Density, Drude plasma energy and mean nearest-neighbour distance in a set of crystals that contain aluminium

The following table gives the density, Drude plasma energy and mean nearest-neighbour distance for 9 crystals that contain aluminium. The values are results of PBEsol calculations run in SIESTA 5.4.2. Unlike the other columns, the mean atomic mass is derived from the formula alone and not from the calculations.

| crystal | structure | density (g/cm³) | Drude plasma energy (eV) | mean atomic mass (u) | mean nearest-neighbour distance (Å) |
|---|---|---|---|---|---|
| ScAl | CsCl type | 3.159 | 3.50 | 36.0 | 2.9069 |
| TiAl | WC type | 3.804 | 4.67 | 37.4 | 2.8413 |
| TiAl | P4/mmm | 3.912 | 4.91 | 37.4 | 2.8000 |
| AlCu | WC type | 5.716 | 6.08 | 45.3 | 2.5725 |
| AlAg | WC type | 6.866 | 6.75 | 67.4 | 2.7749 |
| AlRu | CsCl type | 8.017 | 7.78 | 64.0 | 2.5827 |
| AlRh | CsCl type | 8.141 | 4.93 | 64.9 | 2.5817 |
| AlCuRh2 | Pmm2 | 9.346 | 5.46 | 74.1 | 2.5852 |
| TaAl | P4/mmm | 10.531 | 5.36 | 104.0 | 2.8036 |

Crystals with a higher Drude plasma energy tend to have a smaller mean nearest-neighbour distance, although the relation is not strict. A counterexample is provided by AlAg and AlRh. The former has the higher Drude plasma energy, 6.75 eV as opposed to 4.93 eV, but the larger mean nearest-neighbour distance, 2.7749 Å as opposed to 2.5817 Å.